Minimum optical phonon frequency and net spin moment per atom of crystals that contain gallium

For 6 crystals that contain gallium, we calculated the minimum optical phonon frequency and net spin moment per atom with PBEsol as implemented in VASP.

```
crystal                min. optical phonon at Γ (cm⁻¹)  net moment per atom (μB)
GaFe2Pt (F-43m)                                    175                     1.265
MnGaPt (half-Heusler)                              167                     1.239
MnGaNi2 (Heusler)                                  170                     0.991
YMnGa (P4/nmm)                                     107                     0.782
GaNi2Ru (Heusler)                                  151                     0.255
GaCoCu2 (Heusler)                                  177                     0.158
```

For these crystals, knowing the net spin moment per atom says little about the minimum optical phonon frequency. Of all crystals listed, GaFe2Pt has the largest net spin moment per atom (1.265 μB), while GaCoCu2 has the smallest net spin moment per atom (0.158 μB).